Surface energy and mean nearest-neighbour distance of films that contain cadmium

I ran Stillinger-Weber calculations in LAMMPS on 11 films that contain cadmium to get their surface energy and mean nearest-neighbour distance. The table gives the results.

| crystal | crystal structure | film | surface energy (J/m²) | mean nearest-neighbour distance (Å) |
|---|---|---|---|---|
| CdHg2Te3(010) | Imm2 | 20.7 Å | 0.4 | 2.80 |
| Cd2Hg2Te3Se(11-20) | R3m | 11.6 Å | 0.5 | 2.73 |
| Cd2SeS(010) | Pmc2_1 | 21.9 Å | 0.7 | 2.55 |
| Cd4TeSeS2(010) | Cm | 10.7 Å | 0.7 | 2.58 |
| Zn4CdTeSe4(11-20) | R3m | 8.2 Å | 0.8 | 2.49 |
| Cd3Hg2SeS4(100) | I-4m2 | 8.3 Å | 0.8 | 2.54 |
| CdSe(110) | zinc blende | 10.9 Å | 0.8 | 2.62 |
| Cd3SeS2(100) | Imm2 | 8.4 Å | 0.9 | 2.54 |
| Cd6TeS5(100) | C2 | 6.3 Å | 0.9 | 2.55 |
| CdS(110) | zinc blende | 6.3 Å | 0.9 | 2.53 |
| Zn2CdS3(100) | Cmc2_1 | 11.9 Å | 1.1 | 2.37 |

The largest mean nearest-neighbour distance here belongs to CdHg2Te3(010), at 2.80 Å. At the other end is Zn2CdS3(100), with 2.37 Å. Where the surface energy is higher, the mean nearest-neighbour distance tends to be smaller, with some exceptions.

Compare Cd6TeS5(100) with Zn4CdTeSe4(11-20): the first has the higher surface energy (0.9 J/m² against 0.8 J/m²) and still the larger mean nearest-neighbour distance (2.55 Å against 2.49 Å). A further exception appears when I compare CdSe(110) with Cd2SeS(010). CdSe(110) has the higher surface energy of the two, 0.8 J/m² against 0.7 J/m², yet the mean nearest-neighbour distance of CdSe(110) is larger, with 2.62 Å against 2.55 Å for Cd2SeS(010).